For 8 point defects in crystals that contain titanium, the change in volume per atom and distance to the site's neighbours given below were computed with SIESTA at the optB88-vdW level.

| crystal | crystal structure | defect | change in volume (%) | mean distance to neighbours (Å) |
|---|---|---|---|---|
| BaSrTi2O6 | Amm2 | 4.17% P | 4.80 | 2.354 |
| TiAsCl | P3m1 | 11.1% S, −1% biaxial strain in the (0001) plane | -0.21 | 2.417 |
| Ba2TiNbO6 | P4/mmm | 8.33% Cl | 5.93 | 2.448 |
| ZrTiS4 | P-3m1 | 12.5% P | -0.61 | 2.504 |
| Zr4HfTiN6 | Cm | 16.7% Se | 12.26 | 2.588 |
| TiSnSe4 | P3m1 | Cl-doped, cell of 24 atoms | -0.34 | 2.662 |
| TiAu | P4/nmm | 25% Ag | -0.08 | 3.005 |
| Zr2HfTi2N5 | I4/mmm | 10% Cl | 17.26 | 3.006 |

For the crystals listed, the change in volume per atom shows no evident dependence on the distance to the site's neighbours. A similar distance to the site's neighbours does not imply a similar change in volume per atom, as the case of TiAu with 25% Ag (3.005 Å, -0.08 %) and Zr2HfTi2N5 with 10% Cl (3.006 Å, 17.26 %) shows.